The maximum atomic spin moment and density of states near the Fermi level of 12 point defects in crystals that contain palladium are given below. Each value is a calculated result. The calculations used PBEsol in the unnamed plane-wave code.

| crystal | crystal structure | defect | max. spin moment of an atom (μB) | DOS within 0.4 eV of the Fermi level (states/eV per atom) |
|---|---|---|---|---|
| MnPdGe | P-62m | Fe-doped, cell of 27 atoms | 3.35 | 0.483 |
| CePd2Si2 | I4/mmm | Ga-doped, −1.6% biaxial strain in the (001) plane, cell of 25 atoms | 0.20 | 1.605 |
| CoPdSi | P-62m | Ge-doped, cell of 27 atoms | 0.49 | 0.813 |
| Ni5Pd | C2/m | Ag-doped, cell of 36 atoms | 0.75 | 1.474 |
| LiMnPd2 | Heusler | Li vacancy, cell of 31 atoms | 3.78 | 0.337 |
| Pd | fcc | 12.5% Re | 0.49 | 1.308 |
| MnPd | CsCl type | Ni-doped, cell of 32 atoms | 3.83 | 0.650 |
| FePdPb4 | I422 | 12.5% Cu | 2.67 | 0.722 |
| Fe2CoNi4Pd | Pmmm | Ni-on-Fe antisite, cell of 32 atoms | 2.83 | 0.914 |
| FePd3 | Cu3Au type | Cu-doped, cell of 32 atoms | 3.30 | 1.025 |
| Ni5Pd2Pt | P4/mmm | 12.5% Fe | 2.89 | 1.395 |
| CoNiPd2 | Pmm2 | 12.5% Fe | 3.01 | 1.161 |

- Crystals with a larger maximum atomic spin moment mostly have a lower density of states near the Fermi level. This is a tendency, not a strict rule.
- Compare Ni5Pd2Pt with 12.5% Fe with Ge-doped CoPdSi. The maximum atomic spin moment is larger for Ni5Pd2Pt with 12.5% Fe, at 2.89 μB against 0.49 μB. The density of states near the Fermi level of Ni5Pd2Pt with 12.5% Fe, 1.395 states/eV per atom, is nevertheless higher than that of Ge-doped CoPdSi, 0.813 states/eV per atom.
- The density of states near the Fermi level ranges from 0.337 states/eV per atom to 1.605 states/eV per atom. The low end is the Li vacancy in LiMnPd2. The high end is Ga-doped CePd2Si2.
- A similar maximum atomic spin moment does not mean a similar density of states near the Fermi level. Fe-doped MnPdGe and Cu-doped FePd3 show this. Their maximum atomic spin moments are 3.35 μB and 3.30 μB, their densities of states near the Fermi level 0.483 states/eV per atom and 1.025 states/eV per atom.